Calculations with BEEF-vdW in VASP were carried out for 11 crystals of the CdI2 type. The table lists the resulting lattice parameter c and density. The mean atomic mass listed was obtained from the formula of each crystal.

```
crystal	mean atomic mass (u)	c (Å)	density (g/cm³)
SiTe2	94	6.99	5.3
Cu2Ir	106	6.44	13.3
Cu2Rh	77	6.41	9.7
Se2C	57	6.31	5.3
Ni2Pt	104	6.30	13.3
CoNi2	59	6.14	8.8
Zr2N	65	5.27	6.6
Hf2O	124	5.19	13.3
Hf2N	124	5.18	13.1
Ti2O	37	4.85	5.0
Ti2N	37	4.80	4.9
```

Replacing one element by the next one down its group raised the density each time (Ti2N 4.9 g/cm³, Zr2N 6.6 g/cm³, Hf2N 13.1 g/cm³). As a rule, where the density was higher, the mean atomic mass was higher too.

CoNi2 and SiTe2 went against this trend. CoNi2 had the higher density of the two (8.8 g/cm³ against 5.3 g/cm³), yet its mean atomic mass was lower: 59 u against 94 u. Volumes per atom were 29.4 Å³ for SiTe2 and 11.0 Å³ for CoNi2. Because density is mean atomic mass divided by volume per atom, this extra room made SiTe2 the less dense crystal despite its heavier atoms.